**Elastic constant C33, elastic constant C12 and shear modulus of crystals of three elements**

The elastic constant C33, elastic constant C12 and shear modulus below are computed values. We got them with EAM in LAMMPS, for 11 crystals of three elements.

```
crystal    structure  C33 (GPa)  C12 (GPa)  shear modulus (GPa)
NiCuPt          P3m1        251        140                   51
Al2CuAg2         R3m        154         85                   34
Fe2NiCu       P4/mmm        154         44                   45
Co3Ni2Pt    I4_1/amd        223        167                   63
Cu2AgAu       P4/mmm        122        101                   28
Co6PdPt       P4/mmm        226        167                   57
Fe4Co3Pd      P4/mmm        223        167                   66
Co3Cu2Pt3        R3m        290        149                   54
Fe5Co2Ni3     P4/mmm        169         39                   48
Fe2PdPt5      I4/mmm        341        186                   77
AlCuAg          P3m1        192         95                   37
```

For the shear modulus, the two ends are Fe2PdPt5 at 77 GPa and Cu2AgAu at 28 GPa. Put the elastic constant C12 next to the shear modulus. Mostly, when one goes up, so does the other.

Here's an exception. The elastic constant C12 of Cu2AgAu, 101 GPa, is higher than the 39 GPa of Fe5Co2Ni3. Even so, the shear modulus of Cu2AgAu is lower: 28 GPa, where Fe5Co2Ni3 has 48 GPa. There are 3 crystals here that contain silver. On average their shear modulus is 33 GPa, against 58 GPa for the remaining ones.